The table lists the calculated maximum atomic spin moments of 15 crystals that contain indium, obtained with HSE06 in VASP. The structures had been relaxed with r2SCAN before these calculations. Unlike the other columns, the mean atomic mass follows directly from the formula.

| crystal | structure | mean atomic mass (u) | max. spin moment of an atom (μB) |
|---|---|---|---|
| MnInAsSe | R3m | 80.9 | 4.52 |
| InFeO3 | R3c | 43.7 | 4.24 |
| Ba2InOsO6 | Fm-3m | 67.6 | 2.15 |
| V3InO6 | R3 | 36.4 | 1.89 |
| VInO3 | R3c | 42.8 | 1.87 |
| VIn3O6 | R3 | 49.1 | 1.86 |
| In2Os2O7 | Fd-3m | 65.6 | 1.68 |
| In2NiO4 | I4/mmm | 50.3 | 1.59 |
| VInAgF6 | F-43m | 43.1 | 1.05 |
| InMoO4 | Cmmm | 45.8 | 0.92 |
| AlIn2RuO6 | R-3 | 45.4 | 0.88 |
| Sc2TiInO6 | R3 | 34.9 | 0.81 |
| ZnGa2In2CuO8 | Pm | 44.7 | 0.78 |
| GaInCuO4 | R3m | 44.6 | 0.77 |
| In2CuSnO6 | P-6m2 | 50.8 | 0.77 |

The mean maximum atomic spin moment is 0.77 μB for the 3 crystals that contain copper and 1.96 μB for the others. The data show no clear connection between the maximum atomic spin moment and the mean atomic mass. These calculations do not show whether all of these crystals can be made, and some exist only on paper.